Using SIESTA 5.4.2 and PW91, the formation energy, volume per atom and density of states near the Fermi level were calculated for 13 crystals of two elements. The results are tabulated below.

| crystal | structure | formation energy (eV/atom) | volume per atom (Å³) | DOS within 0.2 eV of the Fermi level (states/eV per atom) |
|---|---|---|---|---|
| TaRu | R-3m | −0.0212 | 16.36 | 1.2 |
| Ta7W | P2/m | −0.0112 | 17.97 | 1.2 |
| MgW2 | cubic Laves | 0.5003 | 18.36 | 1.0 |
| IrRu | R-3m | −0.0090 | 14.15 | 0.9 |
| Re7W | Pmmm | 0.0952 | 15.24 | 0.8 |
| ZrNi | Cmcm | −0.4944 | 16.73 | 0.7 |
| NiAs | NiAs type | −0.1990 | 14.76 | 0.6 |
| NbW | CsCl type | −0.0463 | 17.08 | 0.6 |
| WMo | CsCl type | −0.0143 | 16.05 | 0.5 |
| OsO2 | rutile | −0.9983 | 10.90 | 0.5 |
| Al2Pt | antifluorite | −0.8679 | 17.82 | 0.4 |
| PdSi | P2_13 | −0.3427 | 14.75 | 0.3 |
| TaN | P-62m | −1.4516 | 11.54 | 0.1 |

Of all entries, MgW2 shows the highest formation energy (0.5003 eV/atom). At the other end stands TaN, with −1.4516 eV/atom. In general, the formation energy rises with the density of states near the Fermi level, though not in every case. A case that does not fit is the comparison of TaRu (density of states near the Fermi level 1.2 states/eV per atom, formation energy −0.0212 eV/atom) with Re7W (density of states near the Fermi level 0.8 states/eV per atom, formation energy 0.0952 eV/atom), where the higher density of states near the Fermi level is accompanied by a lower formation energy. Splitting the table by whether the crystals contain tungsten gives mean formation energies of 0.1047 eV/atom for those 5 and −0.5480 eV/atom for the rest.